**Bulk modulus, elastic constant C13 and maximum zone-centre phonon frequency without LO shift of crystals of space group I-4m2**

The table below lists the bulk modulus, elastic constant C13 and maximum zone-centre phonon frequency without LO shift of 19 crystals of space group I-4m2, all calculated with Stillinger-Weber in LAMMPS 22 Jul 2025.

```
crystal     bulk modulus (GPa)  C13 (GPa)  max. phonon at Γ, no LO shift (cm⁻¹)
Zn3TeS2                   89.9       68.3                                   442
Zn5Te2SeS2                86.0       65.5                                   425
Zn7Se2S5                  82.0       67.3                                   464
Zn4CdS5                   75.1       58.1                                   464
ZnHg4S5                   72.1       58.4                                   430
ZnHg6S7                   71.0       57.8                                   427
Zn2HgSe2S                 68.8       57.5                                   427
Hg7Se2S5                  63.1       51.8                                   346
Hg5TeS4                   61.5       52.6                                   345
Cd3Hg2SeS4                60.4       43.3                                   378
Cd7Se2S5                  58.8       37.5                                   380
Cd3SeS2                   58.4       37.5                                   376
ZnHg2Se3                  55.9       43.6                                   305
Hg5Se4S                   54.5       44.6                                   336
Cd4HgSe5                  53.1       37.9                                   257
Cd5Te2S3                  51.2       37.8                                   374
Cd5TeSe4                  50.4       36.1                                   256
Hg3Te2S                   48.8       41.3                                   327
ZnHg2Te3                  45.6       36.4                                   258
```

Of all the crystals listed, Zn3TeS2 has the highest elastic constant C13 (68.3 GPa) and Cd5TeSe4 the lowest (36.1 GPa). If we compare the bulk modulus with the elastic constant C13, we find that the two rise together for the most part. One exception is Cd7Se2S5 compared with Hg3Te2S. Although the bulk modulus of Cd7Se2S5 is higher, at 58.8 GPa against 48.8 GPa, its elastic constant C13 of 37.5 GPa is lower than the 41.3 GPa of Hg3Te2S. Among the crystals, 9 contain zinc. Their mean elastic constant C13 is 57.0 GPa, whereas that of the others is 42.0 GPa.